On the mean nearest-neighbour distance, density, density of states near the Fermi level and Fermi velocity of crystals of space group P-6m2 that contain selenium

The following table contains the mean nearest-neighbour distance, density, density of states near the Fermi level and Fermi velocity of 13 crystals of space group P-6m2 that contain selenium. These values were obtained by calculation with PBEsol, run in VASP.

| crystal | mean nearest-neighbour distance (Å) | density (g/cm³) | DOS within 0.2 eV of the Fermi level (states/eV per atom) | mean Fermi velocity (×10⁵ m/s) |
|---|---|---|---|---|
| Zn2TeSe | 2.7123 | 6.769 | 0.23 | 5.6 |
| Ta2SeS | 2.5181 | 12.226 | 0.65 | 5.2 |
| Sn2TeSe | 3.0491 | 6.359 | 0.20 | 6.5 |
| V2TeSe | 2.6077 | 6.884 | 0.72 | 1.8 |
| Cd2TeSe | 2.8986 | 7.152 | 0.16 | 4.1 |
| Fe2SeS | 2.3110 | 7.248 | 1.00 | 2.5 |
| V2PSe | 2.4009 | 6.321 | 0.66 | 3.0 |
| MgCuSe2 | 2.5107 | 4.706 | 0.44 | 3.8 |
| V2SeS | 2.3868 | 6.375 | 0.86 | 3.1 |
| Nb2SeS | 2.5235 | 7.621 | 0.72 | 4.7 |
| BaTaSe2 | 2.7424 | 7.567 | 0.49 | 4.8 |
| Co2SeS | 2.3350 | 7.352 | 0.86 | 2.8 |
| SrTaSe2 | 2.7147 | 6.911 | 0.55 | 3.5 |

- A smaller mean nearest-neighbour distance was usually found in the crystals whose density of states near the Fermi level was higher.
- One exception was V2TeSe, whose density of states near the Fermi level of 0.72 states/eV per atom was higher than the 0.44 states/eV per atom of MgCuSe2, while its mean nearest-neighbour distance, 2.6077 Å, was larger than that of MgCuSe2, 2.5107 Å.
- Each step down the group in the series V2SeS 0.86 states/eV per atom, Nb2SeS 0.72 states/eV per atom, Ta2SeS 0.65 states/eV per atom brought a decrease in the density of states near the Fermi level.
- Averaged over the 5 crystals that contain sulfur, the density of states near the Fermi level was 0.82 states/eV per atom, and over the remaining ones 0.43 states/eV per atom.
- No crystal in the table exceeded Fe2SeS in density of states near the Fermi level (1.00 states/eV per atom), and none fell below Cd2TeSe (0.16 states/eV per atom).